# Sheets that contain sulfur: electron affinity, ionisation energy and minimum direct gap

The electron affinity, ionisation energy and minimum direct gap of 6 sheets that contain sulfur are given in the table below. None of these values is measured: each was calculated with SCAN in VASP. Before these calculations, the structures were relaxed using a different method, PBE+D3(BJ).

```json
[
  {"crystal": "WS3", "form": "3 layers", "electron affinity (eV)": 4.86, "ionisation energy (eV)": 6.05, "minimum direct gap (eV)": 1.19},
  {"crystal": "PtS2", "form": "4 layers", "electron affinity (eV)": 4.86, "ionisation energy (eV)": 5.49, "minimum direct gap (eV)": 1.24},
  {"crystal": "ZrHf2S6", "form": "2 layers", "electron affinity (eV)": 5.29, "ionisation energy (eV)": 6.67, "minimum direct gap (eV)": 1.51},
  {"crystal": "ZrS2", "form": "5 layers", "electron affinity (eV)": 5.44, "ionisation energy (eV)": 6.57, "minimum direct gap (eV)": 1.84},
  {"crystal": "SnS2", "form": "2 layers", "electron affinity (eV)": 5.31, "ionisation energy (eV)": 7.04, "minimum direct gap (eV)": 1.96},
  {"crystal": "HfS2", "form": "4 layers", "electron affinity (eV)": 5.26, "ionisation energy (eV)": 6.60, "minimum direct gap (eV)": 2.17}
]
```

Looking at the minimum direct gap, the two ends of the range are HfS2 at 2.17 eV and WS3 at 1.19 eV. Crystals whose ionisation energy is higher mostly turn out to have a larger minimum direct gap as well. WS3 and PtS2 are a case where the tendency fails, since WS3 has the higher ionisation energy (6.05 eV compared with 5.49 eV) but a minimum direct gap that is smaller (1.19 eV compared with 1.24 eV).